Young's modulus, Debye temperature and maximum zone-centre phonon frequency without LO shift of crystals that contain mercury

The table below lists 20 crystals that contain mercury with their Young's modulus, Debye temperature and maximum zone-centre phonon frequency without LO shift, all calculated with Stillinger-Weber in LAMMPS. The calculations do not settle whether each of these crystals can be made. Some are paper structures only.

| crystal | Young's modulus (GPa) | elastic Debye temperature (K) | max. phonon at Γ, no LO shift (cm⁻¹) |
|---|---|---|---|
| HgTe (P6_422) | 19 | 94 | 155.9 |
| Hg4Te3Se (P-4m2) | 41 | 144 | 201.5 |
| Hg3Te2Se (P3m1) | 42 | 146 | 203.7 |
| Hg6TeSe4S (P3m1) | 48 | 161 | 330.6 |
| Hg5TeSe3S (Imm2) | 48 | 162 | 333.2 |
| ZnCd2Hg3Te6 (P3m1) | 45 | 162 | 259.8 |
| Zn2Hg3Te4Se (Imm2) | 46 | 165 | 269.4 |
| Zn3Hg3Te4Se2 (P3m1) | 44 | 165 | 305.2 |
| Hg6TeSe3S2 (P3m1) | 49 | 166 | 333.7 |
| Hg6TeSe3S2 (Pm) | 51 | 169 | 333.4 |
| Cd2Hg3Te3Se2 (Imm2) | 49 | 170 | 229.6 |
| Hg4Se3S (P-43m) | 53 | 174 | 328.2 |
| Cd4HgTe4Se (Imm2) | 51 | 184 | 223.7 |
| Zn5CdHg2Te8 (Pm) | 51 | 186 | 271.5 |
| Zn4HgTe5 (R3m) | 50 | 188 | 275.3 |
| Hg3SeS2 (R3) | 60 | 189 | 342.1 |
| CdHg2Se3 (Imm2) | 59 | 191 | 239.8 |
| Zn3HgTe2Se2 (Pm) | 69 | 226 | 318.6 |
| Cd3Hg3TeS5 (P3m1) | 72 | 232 | 366.4 |
| Zn5HgS6 (P3m1) | 62 | 266 | 465.2 |

There is a tendency for the Young's modulus to be higher where the Debye temperature is higher. Zn3Hg3Te4Se2 and Hg6TeSe4S go against this: the Debye temperature of Zn3Hg3Te4Se2 is higher (165 K against 161 K), yet its Young's modulus is lower (44 GPa against 48 GPa). The Debye temperature ranges from 94 K for HgTe up to 266 K for Zn5HgS6.